On the band gaps of crystals of space group P-6m2 that contain oxygen

Collected below are the band gaps of 7 crystals of space group P-6m2 that contain oxygen, obtained from PBE calculations carried out with SIESTA 5.4.2. The structures used here are those obtained from a preceding relaxation with r2SCAN. The column for mean atomic mass stands apart from the others, being derived from the formula rather than calculated.

| crystal | mean atomic mass (u) | band gap (eV) |
|---|---|---|
| RbCa4AsO3 | 40.97 | 1.4 |
| In2CdGeO6 | 51.07 | 0.0 |
| KCa4AsO3 | 35.81 | 1.4 |
| HfIn2CdO6 | 61.65 | 0.0 |
| NaCa4AsO3 | 34.02 | 0.9 |
| CsCa4AsO3 | 46.24 | 1.6 |
| HfGeO4 | 52.52 | 4.6 |

Ordering the crystals by band gap does not bring any clear order into their values of mean atomic mass.